Below are calculated values of the volume per atom and density for 12 elemental crystals, obtained with r2SCAN in VASP.

| crystal | structure | volume per atom (Å³) | density (g/cm³) |
|---|---|---|---|
| H | hcp | 11 | 0.1 |
| N | P1 | 29 | 0.8 |
| N | P6_3/mmc | 26 | 0.9 |
| Ca | bcc | 44 | 1.5 |
| Ca | P6_3/mmc | 43 | 1.5 |
| Mg | R-3m | 23 | 1.8 |
| C | diamond | 6 | 3.5 |
| Ge | P4_32_12 | 21 | 5.8 |
| Ga | Pm-3m | 19 | 6.1 |
| As | hcp | 19 | 6.5 |
| Pb | I4_1/amd | 32 | 10.7 |
| W | R-3m | 16 | 18.6 |

Across this set, knowing the volume per atom of a crystal says little about its density. Density is the mean atomic mass divided by the volume per atom. With the mass in u and the volume in Å³, multiplying by 1.6605 gives the density in g/cm³.